### Table of lattice parameter c, density and volume per atom for crystals of space group C222_1

For 7 crystals of space group C222_1, I calculated the lattice parameter c, density and volume per atom with GFN1-xTB in tblite 0.8.0, and the results are in the table below.

| crystal | c (Å) | density (g/cm³) | volume per atom (Å³) |
|---|---|---|---|
| Si2Ge3Sn | 5.8171 | 4.453 | 24.41 |
| Al3AsP2 | 5.5597 | 2.813 | 21.43 |
| Si3GeSnC5 | 4.5392 | 4.704 | 11.85 |
| Ga2InAs3 | 5.8140 | 5.481 | 24.19 |
| AlGa2P3 | 5.6160 | 3.248 | 22.10 |
| Si4GeSn | 5.7622 | 3.543 | 23.72 |
| AlGaIn3P5 | 5.8227 | 4.051 | 24.43 |

Sorted by volume per atom, the crystals stand in exactly the same order as sorted by lattice parameter c, without exception. In terms of lattice parameter c, the range runs from 4.5392 Å for Si3GeSnC5 up to 5.8227 Å for AlGaIn3P5.